In the table that follows, 15 point defects in crystals that contain tellurium are listed together with their distance to the site's neighbours and substitution energy. These values were not measured but calculated, with PBE+D3(BJ) in VASP 6.6.1.

\begin{tabular}{lrrrr}
\hline
crystal & crystal structure & defect & mean distance to neighbours (Å) & substitution energy (eV) \\
\hline
ZrTiTe4 & P2/m & Al-doped, cell of 24 atoms & 2.7976 & 1.713 \\
Ga3InTeSe3 & P3m1 & P-doped, cell of 32 atoms & 2.4935 & 1.679 \\
MoTeSe & P6\_3mc & Sb-doped, +1\% biaxial strain in the (0001) plane, cell of 24 atoms & 2.7153 & 1.641 \\
WMoTeS3 & P3m1 & Br-doped, +3\% biaxial strain in the (0001) plane, cell of 24 atoms & 2.6521 & 1.568 \\
ZrTe2 & CdI2 type & Bi-doped, −0.75\% biaxial strain in the (0001) plane, cell of 27 atoms & 3.0153 & 1.346 \\
Mo2TeSeS2 & P3m1 & Br-doped, cell of 24 atoms & 2.6388 & 1.096 \\
InTe & P6\_3/mmc & Pb-doped, cell of 32 atoms & 3.0043 & 0.862 \\
InSbTe2Se & R3m & As-doped, cell of 35 atoms & 2.9301 & 0.784 \\
In2Te3 & R-3m & Bi-doped, cell of 35 atoms & 3.1427 & 0.783 \\
Ga2TeSe & P-6m2 & P-doped, cell of 32 atoms & 2.3282 & 0.725 \\
TeSe & P3\_221 & P-doped, +1.6\% biaxial strain in the (0001) plane, cell of 24 atoms & 2.5704 & 0.646 \\
PtSnTe4 & P2/m & Sb-doped, cell of 24 atoms & 3.0042 & 0.413 \\
RhTe2 & CdI2 type & Br-doped, cell of 27 atoms & 2.6359 & -0.151 \\
WMoTeSe3 & P3m1 & Nb-doped, cell of 24 atoms & 2.6534 & -0.820 \\
ZrHfTe3Se & P3m1 & Br-doped, cell of 36 atoms & 2.7946 & -0.856 \\
\hline
\end{tabular}

The distance to the site's neighbours and the substitution energy did not show any clear connection here. Crystals that contain selenium, of which there were 8, had a mean distance to the site's neighbours of 2.6405 Å, compared with 2.8932 Å for all others. The largest distance to the site's neighbours in the table was that of Bi-doped In2Te3, 3.1427 Å, and the smallest was that of P-doped Ga2TeSe, 2.3282 Å. The distance to the site's neighbours of Br-doped Mo2TeSeS2, 2.6388 Å, lay close to that of Nb-doped WMoTeSe3, 2.6534 Å. Their substitution energy, on the other hand, was clearly different: 1.096 eV against -0.820 eV. Energies of the neutral defects were calculated for atoms exchanged with the pure elements.